**Table of crystals of space group I-42d with computed volume per atom, Poisson's ratio and maximum zone-centre phonon frequency without LO shift**

We computed volume per atom, Poisson's ratio and maximum zone-centre phonon frequency without LO shift with SevenNet-l3i5 in SevenNet for 7 crystals of space group I-42d, and the table gives the results.

| crystal | volume per atom (Å³) | Poisson's ratio | max. phonon at Γ, no LO shift (cm⁻¹) |
|---|---|---|---|
| In2SnTe | 38.643 | 0.41 | 180.8 |
| MgSiAs2 | 24.098 | 0.34 | 355.2 |
| MgSiP2 | 21.218 | 0.32 | 426.6 |
| CuGeP2 | 19.151 | 0.38 | 343.4 |
| ZnBeS2 | 17.074 | 0.29 | 543.4 |
| Mg2GeO4 | 12.533 | 0.32 | 736.2 |
| MgSiN2 | 10.805 | 0.27 | 840.3 |

As a rule, crystals with a higher Poisson's ratio here have a lower maximum zone-centre phonon frequency without LO shift, though not every pair follows it. Look at Mg2GeO4 and ZnBeS2 to see that the rule is not strict: Mg2GeO4 has a higher Poisson's ratio (0.32 against 0.29), but a higher maximum zone-centre phonon frequency without LO shift (736.2 cm⁻¹ against 543.4 cm⁻¹). Averaged over the 4 crystals that contain magnesium, the Poisson's ratio is 0.31, compared with 0.36 for the rest.